For 8 crystals of space group Immm, band gap and volume per atom as calculated with r2SCAN+rVV10 using the unnamed code. Mean atomic mass: from the formula, not from the calculations.

| crystal | mean atomic mass (u) | band gap (eV) | volume per atom (Å³) |
|---|---|---|---|
| Ga8Pb3 | 107 | 0.00 | 22.1 |
| Fe2CoPt | 91 | 0.00 | 12.6 |
| Ni2Mo | 71 | 0.00 | 11.9 |
| Sc4InN5 | 36 | 0.98 | 11.6 |
| Sc4GaN5 | 32 | 0.79 | 11.0 |
| Sc4AlN5 | 28 | 0.60 | 10.8 |
| SiGeSn2O8 | 39 | 2.39 | 10.2 |
| Ir3SiO8 | 61 | 0.00 | 9.9 |

Sc4AlN5 0.60 eV, Sc4GaN5 0.79 eV, Sc4InN5 0.98 eV: only one element changes, down a group, and band gap increases each time. Mostly, a crystal with a larger band gap has a lower mean atomic mass. SiGeSn2O8 and Sc4AlN5 go against this. SiGeSn2O8 has the larger band gap (2.39 eV against 0.60 eV) but a higher mean atomic mass (39 u against 28 u).